### The change in volume per atom and distance to the site's neighbours of point defects in crystals that contain oxygen

The table lists the change in volume per atom and distance to the site's neighbours of 10 point defects in crystals that contain oxygen, all calculated with r2SCAN in VASP.

| crystal | crystal structure | defect | change in volume (%) | mean distance to neighbours (Å) |
|---|---|---|---|---|
| Ba2LiOsO6 | Fm-3m | 16.7% S | 14.08 | 2.3290 |
| Al2CdSnO6 | P-3m1 | Bi-doped, cell of 40 atoms | -2.87 | 2.3268 |
| GeSn3O8 | Immm | P-doped, cell of 24 atoms | 6.27 | 2.3061 |
| KLaO2 | R-3m | 14.3% Zr | -3.74 | 2.1738 |
| CdO | P4_2/mnm | In-doped, cell of 32 atoms | 0.01 | 2.0859 |
| Ag2O | Cmme | 12.5% N, +1.6% biaxial strain in the (110) plane | -1.01 | 2.0002 |
| HfTiO4 | P2_12_12 | Ta-doped, cell of 24 atoms | 0.08 | 1.9929 |
| CuO | zinc blende | 6.25% N | -0.42 | 1.8359 |
| ZnSiO3 | R3m | 16.7% N | 0.82 | 1.8074 |
| Cu2O | Pn-3m | 12.5% N | -0.41 | 1.8041 |

For these crystals, the distance to the site's neighbours and the change in volume per atom appear unrelated. Of all entries, Ba2LiOsO6 with 16.7% S shows the largest change in volume per atom and KLaO2 with 14.3% Zr the smallest change in volume per atom. The distance to the site's neighbours hardly separates Ba2LiOsO6 with 16.7% S from Bi-doped Al2CdSnO6 (2.3290 Å against 2.3268 Å). Their changes in volume per atom, 14.08 % and -2.87 %, differ clearly.